## Outward shift of the neighbours and defect formation energy of point defects in crystals that contain selenium

For 16 point defects in crystals that contain selenium I ran MACE-MPA-0 calculations in MACE to get the outward shift of the neighbours and defect formation energy. The values are in the table.

\begin{tabular}{lrrrr}
\hline
crystal & crystal structure & defect & mean outward shift of neighbours (Å) & defect formation energy (eV) \\
\hline
Zn2SeS & P-4m2 & S-on-Se antisite, cell of 32 atoms & -0.087 & -0.191 \\
In2SeS & – & S-on-Se antisite, sheet, cell of 36 atoms & -0.036 & -0.072 \\
Zn2Cd5Se6S & R3m & Cd-on-Zn antisite (site 2 of 2), cell of 42 atoms & 0.156 & 0.038 \\
NbWSe2S2 & – & Se-on-S antisite (next to 1 Nb and 2 W), sheet, cell of 36 atoms & 0.034 & 0.233 \\
Zn4Te2SeS & P-42m & Te-on-S antisite, cell of 32 atoms & 0.249 & 0.376 \\
MoTeSe & – & Te-on-Se antisite, sheet, cell of 36 atoms & 0.084 & 0.426 \\
Sn3Se2S & P-3m1 & Sn vacancy (next to 6 Se), cell of 23 atoms & 0.085 & 0.673 \\
InBiSe3 & – & Se vacancy (next to 3 Bi and 3 In), sheet, cell of 34 atoms & 0.085 & 1.460 \\
Al2CdSe4 & spinel & Cd vacancy, cell of 27 atoms & -0.100 & 1.863 \\
Bi2SeO2 & I4/mmm & Bi-on-Se antisite, cell of 25 atoms & 0.018 & 1.877 \\
NaBiSeS & R3m & Bi-on-Se antisite, cell of 28 atoms & 0.082 & 1.965 \\
InCuSe2 & I-42d & In vacancy, cell of 31 atoms & -0.184 & 2.026 \\
Ga2SeS & – & Ga-on-Se antisite, sheet, cell of 32 atoms & 0.085 & 2.546 \\
Zn2TeSe & P3m1 & Te vacancy (site 2 of 3), cell of 35 atoms & -0.039 & 2.904 \\
MgZnSe2 & P3m1 & Se-on-Zn antisite, cell of 36 atoms & 0.191 & 2.981 \\
Lu2CdSe4 & spinel & Cd-on-Lu antisite, cell of 28 atoms & 0.044 & 3.923 \\
\hline
\end{tabular}

There is no clear trend linking the defect formation energy to the outward shift of the neighbours across these rows. I split the table: the 3 crystals that contain indium average -0.045 Å in outward shift of the neighbours, the remaining ones 0.062 Å. Of all rows, the Te-on-S antisite in Zn4Te2SeS shows the largest outward shift of the neighbours, at 0.249 Å. The smallest outward shift of the neighbours belongs to the In vacancy in InCuSe2, at -0.184 Å.